Using r2SCAN+rVV10 calculations run in the unnamed code, the mean nearest-neighbour distance and effective electron mass were determined for 8 crystals that contain sodium. The results are shown below. Unlike the other columns, the mean atomic mass does not come from the calculations. It is fixed by the formula of each crystal.

| crystal | structure | mean nearest-neighbour distance (Å) | electron mass (mₑ) | mean atomic mass (u) |
|---|---|---|---|---|
| Na3V6N11 | P4bm | 1.90 | 1.59 | 26.43 |
| NaTaNbCuO6 | R3 | 1.97 | 0.96 | 45.64 |
| K3NaTeSeO8 | P3m1 | 1.97 | 0.65 | 33.92 |
| NaCNO | Cm | 1.49 | 0.64 | 16.25 |
| KNaTaNbO6 | R3 | 2.07 | 0.60 | 43.19 |
| K3NaTe2O8 | P-3m1 | 2.03 | 0.55 | 37.39 |
| KNaLi6Pb2O8 | P1 | 2.01 | 0.46 | 35.90 |
| K2Na2I2O | I4/mmm | 2.58 | 0.33 | 56.28 |

The effective electron mass ranges from 0.33 mₑ for K2Na2I2O to 1.59 mₑ for Na3V6N11. On the whole, the effective electron mass runs against the mean nearest-neighbour distance, with crystals of larger mean nearest-neighbour distance mostly showing a smaller effective electron mass. The trend does not hold for every pair. For NaTaNbCuO6 the mean nearest-neighbour distance is 1.97 Å, larger than the 1.49 Å of NaCNO, but the effective electron mass of NaTaNbCuO6 is 0.96 mₑ, which is larger than the 0.64 mₑ found for NaCNO. For the 5 crystals that contain potassium, the effective electron mass averages 0.52 mₑ. The remaining entries average 1.06 mₑ.